This table collects the calculated distance to the site's neighbours and substitution energy of 11 point defects in crystals that contain aluminium. All values come from PET-OMAD-S calculations carried out in UPET 0.3.1.

\begin{tabular}{lrrrr}
\hline
crystal & crystal structure & defect & mean distance to neighbours (Å) & substitution energy (eV) \\
\hline
AlIn3N4 & Pm & Ge-doped, cell of 32 atoms & 1.921 & 2.16 \\
AlIn5N6 & P3m1 & Sn-doped, cell of 36 atoms & 2.078 & -0.06 \\
Al3S4 & Fd-3m & Ga-doped, cell of 28 atoms & 2.577 & 0.63 \\
AlGaSbP & R3m & Mg-doped, cell of 28 atoms & 2.623 & -0.18 \\
MgAl2 & I4\_1/amd & Zn-doped, +1.5\% biaxial strain in the (001) plane, cell of 24 atoms & 2.642 & -0.19 \\
Cr2AlC & P6\_3/mmc & Si-doped, cell of 32 atoms & 2.703 & -0.12 \\
AlPtMo6 & Pm-3 & Si-doped, cell of 32 atoms & 2.727 & -0.51 \\
Al2In3SbAs4 & Cm & Pb-doped, cell of 30 atoms & 2.747 & 1.06 \\
Ti3Al8Mo & Imm2 & Zn-doped, cell of 24 atoms & 2.777 & 0.12 \\
AlGaMo6 & Pm-3 & Cd-doped, cell of 32 atoms & 2.796 & 2.08 \\
Al2SbAs & P-4m2 & Pb-doped, cell of 32 atoms & 2.813 & 1.25 \\
\hline
\end{tabular}

In this table the distance to the site's neighbours and the substitution energy show no clear relation. The values of substitution energy span the interval between Si-doped AlPtMo6, with -0.51 eV, and Ge-doped AlIn3N4, with 2.16 eV. The defects considered carry no charge, and their energies assume that atoms are exchanged with the pure elements.